With PET-OMat-S in UPET, the shear modulus, formation energy and Debye temperature were calculated for 17 crystals of space group P-43m. The results are listed in the table. The mean atomic mass was not calculated here. It is given by the chemical formula alone.

```
crystal      shear modulus (GPa)  mean atomic mass (u)  formation energy (eV/atom)  elastic Debye temperature (K)
Mn8Co4Si3Ge               107.96                 52.01                       -0.35                            555
LiAg3Cl4                    4.58                 59.04                       -0.94                            126
Na7LiSe4                   13.26                 40.31                       -1.08                            253
Na3CaYSe4                   9.49                 57.09                       -1.29                            189
ZnBe3Se4                   43.74                 51.04                       -0.76                            387
Zn3BeS4                    39.32                 41.67                       -0.86                            407
CdHg3Se4                   14.62                128.76                       -0.30                            155
GaIn3Bi4                   12.98                156.26                        0.04                            137
Mn4FeRh7Si4                60.87                 69.27                       -0.55                            375
ErY3Ni4Sb4                 60.06                 96.32                       -0.90                            336
Li4Zn4AsP3                 54.37                 38.09                       -0.55                            482
WSi3C4                     99.29                 39.52                        0.20                            612
Zr3HfPt4Ge4                56.58                126.92                       -1.00                            284
Lu3YNi4Sb4                 63.90                111.30                       -0.89                            321
Sc4Au4Ge3Sn                35.87                108.69                       -0.71                            248
MnCd3Te4                   11.80                112.82                       -0.38                            152
Zr4Co4BiSb3                77.80                 97.91                       -0.67                            373
```

Of all entries, the Debye temperature of WSi3C4 is highest (612 K). That of LiAg3Cl4 is lowest (126 K). In most cases, a higher Debye temperature goes with a higher shear modulus. Exceptions may occur. One exception is Zn3BeS4 compared with Lu3YNi4Sb4: Zn3BeS4 has the higher Debye temperature of the two (407 K against 321 K), yet its shear modulus is lower (39.32 GPa against 63.90 GPa). Averaged over the 3 crystals that contain silicon, the Debye temperature is 514 K. Averaged over the others, it is 275 K.